# Results for crystals of two elements: density and volume per atom

For 8 crystals of two elements, the density and volume per atom were calculated with vdW-DF-cx using VASP, and the results are given below. The mean atomic mass is not a calculated result but follows directly from the chemical formula.

| crystal | density (g/cm³) | volume per atom (Å³) | mean atomic mass (u) |
|---|---|---|---|
| ScAl (CsCl type) | 3.2 | 18.9 | 36 |
| Zr3Ge (Fm-3m) | 7.3 | 19.7 | 87 |
| TiC (WC type) | 4.7 | 10.6 | 30 |
| CsMg3 (Pmm2) | 2.3 | 36.4 | 51 |
| TaN (NiAs type) | 15.1 | 10.7 | 97 |
| GaS (P6_3/mmc) | 3.9 | 21.8 | 51 |
| GaP (wurtzite) | 4.1 | 20.2 | 50 |
| TiPd (P4/mmm) | 8.5 | 15.0 | 77 |

At the upper end of the range of volume per atom lies CsMg3 with 36.4 Å³. At the lower end lies TiC with 10.6 Å³. Crystals with a larger volume per atom tend to have a lower density. An exception to this tendency is GaP: its volume per atom is larger than that of ScAl (20.2 Å³ against 18.9 Å³), yet its density is higher (4.1 g/cm³ against 3.2 g/cm³). The higher density of GaP compared with ScAl is explained by its mean atomic mass, 50 u against 36 u, which outweighs its larger volume per atom. The volume per atom of TiC is 10.6 Å³ and that of TaN is 10.7 Å³, so the two are close in this respect. Their density, however, is 4.7 g/cm³ and 15.1 g/cm³ respectively.